**Calculated band gap and effective electron mass for crystals of space group C2**

None of the numbers in this table were measured. They are the band gap and effective electron mass of 16 crystals of space group C2, computed with r2SCAN in VASP 6.6.1. Before these calculations, each structure was relaxed with another method, PBE.

```
crystal        band gap (eV)  electron mass (mₑ)
Ge2CO6                   4.0                0.52
Cs2BiSbO4                2.6                0.91
Cs2BiPO4                 2.2                0.98
SiSn3S8                  2.5                0.48
Si4GeSnO12               4.3                0.65
Cs2BiAsO4                2.6                0.87
MgHg3Ge2Se8              0.8                0.11
YInSi2O7                 4.1                0.47
Al4N3F3                  3.5                0.36
ScInSi2O7                4.1                0.53
CdGe2SnO7                2.3                0.25
Li4ZrPbO6                2.8                0.72
LuInSi2O7                4.0                0.45
LaTa2AlO8                3.9                0.97
LaTa2AlSe8               0.5                0.97
Na2AlInSi4O12            4.9                0.45
```

- There is no evident pattern connecting the effective electron mass with the band gap among these crystals.
- Of the crystals in the table, 3 contain bismuth. Their mean effective electron mass is 0.92 mₑ, against 0.53 mₑ for the others.
- No crystal here exceeds Cs2BiPO4 in effective electron mass, which reaches 0.98 mₑ, and none falls below MgHg3Ge2Se8, at 0.11 mₑ.